## Table of calculated band gap and surface energy: films that contain lead

Calculations with PBEsol in GPAW were carried out for 10 films that contain lead. The resulting band gap and surface energy are summarized in the table.

```
crystal	crystal structure	film	band gap (eV)	surface energy (J/m²)
SrHf2PbO6(100)	I-42m	11.4 Å	2.93	1.3
PbSbAsO6(11-20)	P312	7.7 Å	2.52	0.9
ZrHf2MoPb2(001)	Immm	7.6 Å	0.00	0.7
Ge2SnPb(100)	Pmn2_1	4.4 Å	0.25	0.6
Pb6Te3Se2S(010)	C2/m	6.6 Å	0.00	0.5
Pb2TeSe(100)	C2/m	7.2 Å	0.26	0.4
SnPb2TeSe2(010)	Immm	13.1 Å	0.29	0.4
Pb2O3(010)	Cmcm	16.6 Å	1.12	0.3
MoPb2(0001)	P6_422	5.0 Å	0.00	0.3
PbSe(001)	rock salt	12.4 Å	0.80	0.2
```

When the crystals are compared by surface energy, no consistent pattern in the band gap emerges. For the remaining crystals the mean surface energy is 0.4 J/m², whereas for the 3 crystals that contain oxygen it is 0.8 J/m². The surface energy is highest for SrHf2PbO6(100) (1.3 J/m²) and lowest for PbSe(001) (0.2 J/m²).